Calculated change in volume per atom and maximum gap near the Fermi level for point defects in crystals that contain aluminium

The table below lists change in volume per atom and maximum gap near the Fermi level for 7 point defects in crystals that contain aluminium. These are calculated values, obtained with LDA using CP2K 2026.2.

\begin{tabular}{lrrrr}
\hline
crystal & crystal structure & defect & change in volume (\%) & max. gap near the Fermi level (eV) \\
\hline
ZnAlPS & R3m & Ga-doped, cell of 64 atoms & 0.119 & 1.75 \\
Al4AsP3 & Pm & 6.25\% Zn & -0.312 & 1.59 \\
AlGaIn2P4 & P-4m2 & 12.5\% Sn & 0.496 & 1.09 \\
Al5AsP4 & R3m & Ge-doped, cell of 30 atoms & 0.944 & 0.90 \\
Al5InSb6 & Pm & 16.7\% Sn & 0.045 & 0.54 \\
AlBPN & P-6m2 & 25\% Ti, +1.5\% biaxial strain in the (0001) plane & -5.722 & 0.50 \\
Sc3AlN4 & R-3m & 16.7\% Cd & 2.623 & 0.39 \\
\hline
\end{tabular}

The maximum gap near the Fermi level is largest for Ga-doped ZnAlPS, with 1.75 eV, and smallest for Sc3AlN4 with 16.7% Cd, with 0.39 eV. Comparing the maximum gap near the Fermi level with the change in volume per atom across the table, no obvious trend shows up.